Calculated maximum atomic spin moments of crystals that contain ruthenium

The maximum atomic spin moments of 7 crystals that contain ruthenium were obtained from TPSS calculations run in VASP, and the results are tabulated here. The geometries used here came from an earlier relaxation with r2SCAN. The mean atomic mass was obtained from the formula of each crystal, not from the calculations.

```
crystal      structure  max. spin moment of an atom (μB)  mean atomic mass (u)
ZrRu6Si6        P6/mmm                              0.21                  66.6
AlRuBi2O6          R-3                              0.72                  64.2
Al6Co3PtRu2     P4/mmm                              0.38                  61.3
Sr3Ru2O7        I4/mmm                              1.38                  48.1
KLaRu2O6          Imm2                              1.36                  47.6
Sr2ZrRuO6         I4/m                              1.42                  46.4
NaLaRu2O6         Imm2                              1.37                  46.0
```

Where the maximum atomic spin moment was larger, the mean atomic mass was usually lower. The tendency did not hold for AlRuBi2O6 and Al6Co3PtRu2. AlRuBi2O6 had a maximum atomic spin moment of 0.72 μB and a mean atomic mass of 64.2 u, while Al6Co3PtRu2 had 0.38 μB and 61.3 u, so the larger maximum atomic spin moment came with the higher mean atomic mass.

Whether every crystal listed can actually be made was not shown by these calculations. Some exist only on paper.